### A table of outward shift of the neighbours, defect formation energy and maximum shift of a host atom for germanium vacancies in crystals that contain nitrogen

For this table we took 13 germanium vacancies in crystals that contain nitrogen and ran MACE-MPA-0 calculations in MACE 0.3.16 to get their outward shift of the neighbours, defect formation energy and maximum shift of a host atom.

```
crystal       crystal structure                                      defect  mean outward shift of neighbours (Å)  defect formation energy (eV)  max. shift of a host atom (Å)
Si3Ge3N8                     Pm  Ge vacancy (site 2 of 3), cell of 27 atoms                                 −0.06                           9.0                          0.238
Ge2SiN4                  P2_1/m  Ge vacancy (site 2 of 2), cell of 27 atoms                                 −0.01                           8.9                          0.328
SiGe5N8                      Pm  Ge vacancy (site 3 of 5), cell of 27 atoms                                 −0.11                           8.7                          0.254
MgGa2GeN4                   I-4                Ge vacancy, cell of 39 atoms                                  0.20                           8.4                          0.214
Si2GeN4                      Cc                Ge vacancy, cell of 27 atoms                                  0.07                           8.4                          0.251
SiGe3Sn2N8                   Pm  Ge vacancy (site 3 of 3), cell of 27 atoms                                 −0.04                           8.3                          0.273
Si3Ge2SnN8                   Pm  Ge vacancy (site 2 of 2), cell of 27 atoms                                  0.16                           8.0                          0.527
Ge5SnN8                   F-43m  Ge vacancy (6-fold site), cell of 27 atoms                                  0.21                           6.3                          0.310
Ge3Sn3N8                    P-6                Ge vacancy, cell of 27 atoms                                  0.54                           6.3                          1.180
SiGe4SnN8                   R3m  Ge vacancy (4-fold site), cell of 27 atoms                                  0.11                           6.0                          0.245
Ge3N4                     Fd-3m  Ge vacancy (4-fold site), cell of 27 atoms                                  0.13                           5.7                          0.132
HfSi2Ge2SnN8                 P1  Ge vacancy (site 1 of 2), cell of 27 atoms                                  0.37                           4.8                          0.997
ZnGeN2                     R-3m                Ge vacancy, cell of 27 atoms                                  0.29                           2.5                          0.294
```

The largest outward shift of the neighbours in the table belonged to the Ge vacancy in Ge3Sn3N8 (0.54 Å), and the smallest outward shift of the neighbours belonged to the Ge vacancy in SiGe5N8 (−0.11 Å). Crystals whose defect formation energy was higher usually had an outward shift of the neighbours that was smaller, with some exceptions. Take the Ge vacancy in MgGa2GeN4 and the Ge vacancy in SiGe4SnN8. The Ge vacancy in MgGa2GeN4 had a higher defect formation energy (8.4 eV vs. 6.0 eV) but a larger outward shift of the neighbours (0.20 Å vs. 0.11 Å), which went against the trend. We grouped together the 8 crystals that contain silicon. Their outward shift of the neighbours averaged 0.06 Å, while the other crystals averaged 0.27 Å.